Calculated values (PBE, VASP 6.6.1) of the mean nearest-neighbour distance, ionisation energy and band gap are listed for 15 films that contain cadmium.

```
crystal	crystal structure	film	mean nearest-neighbour distance (Å)	ionisation energy (eV)	band gap (eV)
CdZnS2(11-20)	P3m1	8.0 Å	2.361	6.136	2.1
ZnCdSeS(11-20)	P3m1	4.1 Å	2.362	6.122	2.5
CdS(110)	zinc blende	4.2 Å	2.481	6.012	2.1
CdSe(110)	–	13 Å, Se at the surface	2.644	5.705	1.1
ZnCdHgSe3(11-20)	P3m1	8.6 Å	2.541	5.608	1.1
ZnCd2Te3(11-20)	P3m1	4.6 Å	2.697	5.435	2.0
Y2ZrCdO6(001)	P2_1/c	8.6 Å	2.110	5.391	2.2
MgZnCd2Te4(010)	Cm	11.5 Å	2.736	5.378	1.6
Tl2CdSnTe4(100)	I-42m	13.0 Å	3.008	5.335	0.8
CdPbSeS(10-10)	P6_3mc	7.1 Å	2.665	5.334	1.6
Zn2CdO3(110)	–	10 Å, Cd at the surface	2.013	5.284	0.4
Cd2P3Cl(001)	C2/c	11.3 Å	2.410	5.141	0.2
SrZnCdP2(0001)	–	15 Å, Zn at the surface	2.711	4.935	0.5
CdSn2Te3(10-10)	P-3m1	3.9 Å	2.877	4.552	0.4
SrCd2P2(0001)	–	15 Å, Cd at the surface	2.728	4.193	0.7
```

Crystals with a higher ionisation energy mostly have a larger band gap as well. Counterexample: CdSe(110) and Y2ZrCdO6(001). Ionisation energy: 5.705 eV and 5.391 eV. Band gap: 1.1 eV and 2.2 eV. So CdSe(110) has the higher ionisation energy and yet the smaller band gap. Of all entries, ZnCdSeS(11-20) has the largest band gap and Cd2P3Cl(001) the smallest: 2.5 eV and 0.2 eV. Though CdPbSeS(10-10) and Zn2CdO3(110) differ little in ionisation energy (5.334 eV against 5.284 eV), their band gaps differ clearly (1.6 eV against 0.4 eV). Average band gap of the 4 crystals that contain sulfur: 2.1 eV. Of the others: 1.0 eV.